### Calculated shear modulus, elastic constant C13, elastic constant C12 and density for crystals of space group R-3m

The table below lists the shear modulus, elastic constant C13, elastic constant C12 and density of 11 crystals of space group R-3m, all calculated with PET-OMat-S in UPET.

```
crystal,shear modulus (GPa),C13 (GPa),C12 (GPa),density (g/cm³)
ZnPdO2,50.5,97.52,85,7.07
FeCoPt2,91.4,100.30,119,15.16
Y4Se3,31.6,53.97,31,5.43
CaP2C,6.0,26.42,19,1.72
Sn8Te4SeS3,21.3,37.11,29,5.83
CaPd4O8,33.6,46.37,81,5.22
CoPd2RuSi8,38.4,117.81,121,5.50
FeCo2Pt4,87.7,117.42,141,16.11
SnSb2Te2Se2,16.5,37.10,36,6.34
HfNb6N7,94.6,227.77,191,8.86
La2Ag17,19.6,54.53,64,9.06
```

One trend stands out: when the elastic constant C12 is higher, the shear modulus is in most cases higher too. Not every pair follows it. Compare SnSb2Te2Se2 and Sn8Te4SeS3: the elastic constant C12 of SnSb2Te2Se2 is 36 GPa, that of Sn8Te4SeS3 is 29 GPa, but for the shear modulus we find 16.5 GPa for SnSb2Te2Se2 and 21.3 GPa for Sn8Te4SeS3, so the shear modulus of SnSb2Te2Se2 is lower. Likewise, comparing La2Ag17 and Y4Se3 shows that the tendency does not always hold. The elastic constant C12 is higher for La2Ag17 (64 GPa) than for Y4Se3 (31 GPa), but the shear modulus is lower for La2Ag17 (19.6 GPa) than for Y4Se3 (31.6 GPa).